**Values of band gap, density and volume per atom in a set of crystals of space group P6_3mc**

For 10 crystals of space group P6_3mc, the band gap, density and volume per atom were calculated with LDA using SIESTA, and the results are collected below.

| crystal | band gap (eV) | density (g/cm³) | volume per atom (Å³) |
|---|---|---|---|
| CuS | 0.00 | 4.8 | 16.567 |
| CdPbSeS | 0.92 | 6.6 | 27.102 |
| WSeS | 0.72 | 8.9 | 18.242 |
| VSeS | 0.00 | 5.1 | 17.433 |
| Cd3Te2Se | 0.30 | 6.1 | 30.631 |
| LiZnSb | 0.39 | 5.5 | 19.403 |
| GeSe | 0.00 | 5.5 | 22.890 |
| LiZnGe | 0.00 | 5.3 | 15.188 |
| HfSeS | 0.40 | 7.2 | 22.329 |
| CdHgS2 | 0.30 | 6.3 | 24.675 |

- For the 3 crystals that contain cadmium, the mean band gap comes to 0.51 eV. The other crystals average 0.22 eV.
- The band gap is usually larger where the density is higher.
- The trend does not hold for Cd3Te2Se and LiZnSb, among others: Cd3Te2Se has the higher density of the two (6.1 g/cm³ against 5.5 g/cm³) but a smaller band gap (0.30 eV against 0.39 eV).

Band gaps calculated with LDA are usually smaller than measured ones.